For 9 crystals that contain silicon, the mean nearest-neighbour distance, Young's modulus and elastic constant C13 are given in the following table. The values were obtained from calculations with PET-MAD-S 1.6 in UPET.

| crystal | structure | mean nearest-neighbour distance (Å) | Young's modulus (GPa) | C13 (GPa) |
|---|---|---|---|---|
| NaSr2SiBr | P4mm | 3.00 | 22.67 | -0.2 |
| Y3Si2F | P-4m2 | 2.61 | 41.47 | 62.2 |
| Li2ZnSiS4 | I-4 | 2.24 | 58.65 | 40.6 |
| Si7Pb3 | R3m | 2.48 | 81.48 | 37.8 |
| Si7Sn | I-42m | 2.39 | 120.22 | 55.8 |
| Si9Sn | R3m | 2.37 | 121.03 | 39.1 |
| Ru4Si3Ge | R3 | 2.39 | 181.62 | 98.5 |
| Si3GeC2 | I-4m2 | 1.99 | 243.22 | 108.8 |
| Si4GeSn3C8 | R3m | 1.94 | 318.20 | 63.2 |

The smallest mean nearest-neighbour distance in this set, 1.94 Å, belongs to Si4GeSn3C8, and the largest mean nearest-neighbour distance, 3.00 Å, belongs to NaSr2SiBr. In general, the mean nearest-neighbour distance tends to be smaller where the Young's modulus is higher. This is a tendency, not a strict rule. Not all crystals follow the trend, as Ru4Si3Ge and Li2ZnSiS4 show. The Young's modulus is higher for Ru4Si3Ge (181.62 GPa versus 58.65 GPa), but the mean nearest-neighbour distance of Ru4Si3Ge, 2.39 Å, is larger than that of Li2ZnSiS4, 2.24 Å.